Calculated maximum atomic spin moments of crystals that contain cobalt

Calculations with HSE06 in VASP 6.6.1 were carried out for 12 crystals that contain cobalt, and the resulting maximum atomic spin moments are tabulated below. The crystal structures had been relaxed with PBEsol before these calculations were made. No calculation is needed for the mean atomic mass, which is determined by the formula of each crystal.

```
crystal            mean atomic mass (u)  max. spin moment of an atom (μB)
Mn2CdCo (F-43m)                      70                              4.17
Cs2NaCoF6 (Fm-3m)                    46                              3.28
CdCoF4 (Cmmm)                        41                              2.79
NaCoF3 (Cmcm)                        28                              2.77
ZnCoO2 (P3m1)                        39                              2.67
CdCoO2 (P-4m2)                       51                              2.67
Co3N (P6_322)                        48                              1.42
Co3InN (Pm-3m)                       61                              1.11
CoGe (CsCl type)                     66                              1.08
LiCo3O6 (C2/m)                       28                              1.02
CoCu3Pd4O8 (R-3m)                    50                              0.96
CoSi (Pmmn)                          44                              0.92
```

Of the crystals listed, Mn2CdCo has the largest maximum atomic spin moment (4.17 μB), while CoSi has the smallest maximum atomic spin moment (0.92 μB). No clear relation between the mean atomic mass and the maximum atomic spin moment can be seen in this table. If the crystals that contain cadmium are taken separately, 3 in number, their mean maximum atomic spin moment is found to be 3.21 μB, compared with 1.69 μB for the remainder. If CdCoO2 is compared with CoCu3Pd4O8, the values of mean atomic mass, 51 u and 50 u, are seen to be close, while those of maximum atomic spin moment, 2.67 μB and 0.96 μB, are not.